## Summary of mean nearest-neighbour distance and density for crystals of space group P-4m2

The table below gives the calculated mean nearest-neighbour distance and density of 10 crystals of space group P-4m2, obtained with revTPSS in VASP. Unlike the other columns, the mean atomic mass comes straight from the formula rather than from the calculations.

| crystal | mean nearest-neighbour distance (Å) | mean atomic mass (u) | density (g/cm³) |
|---|---|---|---|
| HgCdTe2 | 2.84 | 142.1 | 6.66 |
| InAlSb2 | 2.72 | 96.3 | 4.98 |
| GaInSb2 | 2.72 | 107.0 | 5.57 |
| Zn3Ni3Au2 | 2.60 | 95.8 | 12.42 |
| In2AsP | 2.59 | 83.9 | 5.12 |
| Nb2Fe2SbAs | 2.50 | 82.4 | 8.47 |
| Al2AsP | 2.40 | 40.0 | 3.05 |
| Ga2AsP | 2.40 | 61.3 | 4.73 |
| InBP2 | 2.17 | 46.9 | 4.38 |
| InBN2 | 1.78 | 38.4 | 6.34 |

The mean nearest-neighbour distance generally follows the mean atomic mass: where one is higher, the other is usually larger. Not every pair fits. InBP2 has a mean atomic mass of 46.9 u and Al2AsP one of 40.0 u, yet the mean nearest-neighbour distance of InBP2 (2.17 Å) is smaller than that of Al2AsP (2.40 Å). At the top end, HgCdTe2 reaches a mean nearest-neighbour distance of 2.84 Å, and at the bottom end InBN2 has 1.78 Å.